We calculated the electronic permittivity and elastic constant C11 of 12 crystals of two elements with PBEsol. The runs were done in VASP. The table shows the results.

| crystal | structure | electronic relative permittivity | C11 (GPa) |
|---|---|---|---|
| CsI | rock salt | 2.870 | 24.92 |
| KI | rock salt | 2.949 | 29.64 |
| Na2Te | antifluorite | 4.375 | 34.35 |
| SrTe | rock salt | 6.234 | 86.22 |
| BeTe | zinc blende | 7.540 | 99.93 |
| SrF2 | fluorite | 2.280 | 125.50 |
| SnO2 | Fd-3m | 2.703 | 137.58 |
| ZrO2 | I4_1/amd | 4.476 | 332.70 |
| TiO2 | I4_1/amd | 6.715 | 357.95 |
| WO3 | P6/mmm | 8.093 | 388.44 |
| BP | wurtzite | 9.290 | 413.12 |
| WO3 | ReO3 type | 9.721 | 648.65 |

The largest value of the electronic permittivity is 9.721, for WO3 (ReO3 type). The smallest is 2.280, for SrF2. Crystals with a higher elastic constant C11 mostly have a higher electronic permittivity.

Compare SrF2 and KI. SrF2 has a higher elastic constant C11, 125.50 GPa against 29.64 GPa. Yet its electronic permittivity is lower, 2.280 against 2.949. The trend likewise fails for SnO2 and Na2Te. With 137.58 GPa, SnO2 has a higher elastic constant C11 than Na2Te at 34.35 GPa. But SnO2 has a lower electronic permittivity: 2.703 against 4.375.